The mean nearest-neighbour distance and density of 14 crystals that contain thallium were calculated with PET-OMAD-S, using UPET, and are collected in the table.

\begin{tabular}{lrr}
\hline
crystal & mean nearest-neighbour distance (Å) & density (g/cm³) \\
\hline
AlTlAsP (P3m1) & 2.4906 & 5.640 \\
Y3ZnTl2 (P-3m1) & 3.1255 & 8.301 \\
YTl (CsCl type) & 3.2334 & 9.358 \\
TlSbPBr (R3m) & 2.8546 & 6.608 \\
Tl3Ge (P6\_3/mmc) & 3.2639 & 10.919 \\
MgTl3 (P6\_3/mmc) & 3.3181 & 9.993 \\
TlBi (CsCl type) & 3.3676 & 11.673 \\
TlH (rock salt) & 2.5868 & 9.851 \\
YTlS2 (P6\_3/mmc) & 2.8370 & 5.940 \\
TlSe (NiAs type) & 2.9872 & 8.863 \\
ScTlSe2 (R-3m) & 2.8318 & 6.776 \\
AlTl (Cmmm) & 3.0822 & 8.244 \\
Tl2BrCl (P4/mmm) & 3.2250 & 6.486 \\
GaTlAsP (P3m1) & 2.4905 & 6.342 \\
\hline
\end{tabular}

The highest density belongs to TlBi (11.673 g/cm³) and the lowest to AlTlAsP (5.640 g/cm³). The density and the mean nearest-neighbour distance tend to rise together.

The tendency does not hold for TlH and Tl2BrCl. Although TlH has the higher density of the two (9.851 g/cm³, 6.486 g/cm³), its mean nearest-neighbour distance of 2.5868 Å is smaller than the 3.2250 Å of Tl2BrCl. MgTl3 (9.993 g/cm³) and TlH (9.851 g/cm³) are close in density. Their mean nearest-neighbour distances, 3.3181 Å and 2.5868 Å, are not.